Point defects in crystals that contain sulfur: density of states near the Fermi level and defect formation energy

Here are 18 point defects in crystals that contain sulfur, each with its density of states near the Fermi level and defect formation energy. The numbers come from calculations with PBEsol, run in VASP.

```
crystal,crystal structure,defect,DOS within 0.4 eV of the Fermi level (states/eV per atom),defect formation energy (eV)
Cd2SeS,R-3m,"H interstitial, cell of 29 atoms",0.08,0.459
Mg5TeS4,R-3m,"Mg vacancy (site 2 of 3), cell of 29 atoms",0.15,2.736
GaCuS2,R-3m,"O interstitial, cell of 29 atoms",0.21,-0.950
NaCu4S4,P-3m1,"Cu vacancy (4-fold site), cell of 35 atoms",0.31,0.924
Ta3SnS6,P6_3/mcm,"Ta vacancy (site 2 of 2), cell of 39 atoms",0.35,5.283
Ba2Ag2CS,P-6m2,"Ba vacancy, cell of 23 atoms",0.37,1.651
Nb2CS,P6_3/mmc,"Nb vacancy, cell of 31 atoms",0.38,1.984
Mo4Te6SeS,–,"Te-on-Mo antisite (next to 2 Mo, 1 Se and 5 Te), sheet, cell of 24 atoms",0.41,2.799
LiTiS2,P-3m1,"S vacancy, cell of 35 atoms",0.46,3.240
Co2NiS4,spinel,"Co interstitial, cell of 29 atoms",0.46,0.446
TaMoS4,–,"Ta-on-Mo antisite, sheet, cell of 36 atoms",0.48,-0.530
Hf2S,P6_3/mmc,"S vacancy, cell of 23 atoms",0.48,1.060
NiS,R3m,"Ni interstitial, cell of 31 atoms",0.52,0.640
Co3Sn2S2,R-3m,"Sn vacancy (6-fold site), cell of 27 atoms",0.55,2.029
NbS,NiAs type,"C interstitial, cell of 37 atoms",0.56,3.144
Re3As2S3,P-62m,"Re vacancy, cell of 23 atoms",0.56,-0.782
MoS3,Imma,"Mo-on-S antisite (3-fold site), cell of 32 atoms",0.57,0.990
Na2TiCuS4,P-6m2,"Cu vacancy, cell of 31 atoms",0.61,0.702
```

The defect formation energy spans a range from -0.950 eV for the O interstitial in GaCuS2 to 5.283 eV for the Ta vacancy in Ta3SnS6. Knowing the density of states near the Fermi level of a crystal here says little about its defect formation energy. Among the crystals, 3 contain copper. Their mean defect formation energy is 0.225 eV, compared with 1.677 eV for the others.

Each defect is neutral. Its energy counts atoms as exchanged with the pure elements.